Calculations with PBE in VASP 6.6.1 gave volumes per atom for 6 crystals of space group P4/mmm that contain silicon, as tabulated below. The mean atomic mass needs no calculation. It is fixed by the formula.

| crystal | mean atomic mass (u) | volume per atom (Å³) |
|---|---|---|
| HfSiGe2O6 | 44.8 | 11.8 |
| SiH2S | 15.5 | 12.5 |
| IrRuSi2 | 87.4 | 13.1 |
| Ni3IrSi8 | 49.4 | 13.9 |
| DyYNi4Si4 | 59.9 | 14.9 |
| BaAl4Si3 | 41.2 | 21.8 |

At the top of the volume per atom range is BaAl4Si3 with 21.8 Å³. At the bottom is HfSiGe2O6 with 11.8 Å³. The data show no consistent pattern between volume per atom and mean atomic mass.